## Young's modulus and longitudinal speed of sound for a set of crystals that contain nitrogen

The table lists the Young's modulus and longitudinal speed of sound of 8 crystals that contain nitrogen, calculated with PBEsol in the unnamed code.

```
crystal      structure  Young's modulus (GPa)  longitudinal speed of sound (km/s)
Y2Sc5AlN8       P4/mmm                 349.74                                9.04
ZrCrCN          P4/mmm                 387.76                                8.26
Ca3LiMgB3N6       R-3m                 126.42                                7.72
TaNbN2            Pbcm                 546.57                                7.33
AlGa2In3N6        P3m1                 184.48                                6.36
Zr2Mo2CN         I-4m2                 210.94                                6.09
Zn3GaN4          P-43m                 117.98                                6.05
Zn2CdC3N6         C2/m                  84.02                                5.88
```

Longitudinal speed of sound and Young's modulus are positively correlated in this set: crystals whose longitudinal speed of sound is higher mostly have a higher Young's modulus. One exception concerns Y2Sc5AlN8 and TaNbN2. The longitudinal speed of sound is higher for Y2Sc5AlN8 (9.04 km/s) than for TaNbN2 (7.33 km/s), whereas the Young's modulus is lower for Y2Sc5AlN8 (349.74 GPa) than for TaNbN2 (546.57 GPa). No crystal in the table exceeds the Young's modulus of TaNbN2 (546.57 GPa), and none falls below that of Zn2CdC3N6 (84.02 GPa).